### Computed gap between filled and empty levels and maximum atomic spin moment for nitrogen vacancies in crystals that contain nitrogen

Calculated with PBE in VASP 6.6.1, the gap between filled and empty levels and maximum atomic spin moment of 12 nitrogen vacancies in crystals that contain nitrogen are summarized in the following table.

| crystal | crystal structure | defect | gap between filled and empty levels (eV) | max. spin moment of an atom (μB) |
|---|---|---|---|---|
| SrLiN | P4_2/mmc | N vacancy, cell of 23 atoms | 0.00 | 0.024 |
| Ca2NF | R-3m | N vacancy, cell of 27 atoms | 0.40 | 0.029 |
| AlN | P6_3/mmc | N vacancy, cell of 47 atoms | 0.00 | 0.045 |
| Al2GaN3 | Cm | N vacancy (site 3 of 6), cell of 35 atoms | 0.00 | 0.045 |
| Hf3Si3N8 | R3 | N vacancy (next to 2 Si), cell of 27 atoms | 0.29 | 0.098 |
| BN | zinc blende | N vacancy, cell of 31 atoms | 0.00 | 0.115 |
| ScAlN2 | Pmn2_1 | N vacancy (next to 3 Al and 1 Sc), cell of 31 atoms | 0.00 | 0.166 |
| Si2N2O | Cmc2_1 | N vacancy, cell of 29 atoms | 0.72 | 0.171 |
| Si5GeN8 | I-4 | N vacancy (next to 3 Si), cell of 27 atoms | 0.09 | 0.180 |
| Si2GeN4 | I-42d | N vacancy, cell of 27 atoms | 0.00 | 0.205 |
| Si3Ge3N8 | C2 | N vacancy (site 4 of 4), cell of 27 atoms | 0.00 | 0.218 |
| Cs2CdFeC6N6 | Fm-3m | N vacancy, cell of 31 atoms | 0.00 | 0.375 |

The N vacancy in Cs2CdFeC6N6 shows the largest maximum atomic spin moment in the set, 0.375 μB, and the N vacancy in SrLiN the smallest, 0.024 μB. Comparing the maximum atomic spin moment with the gap between filled and empty levels across the table reveals no clear trend.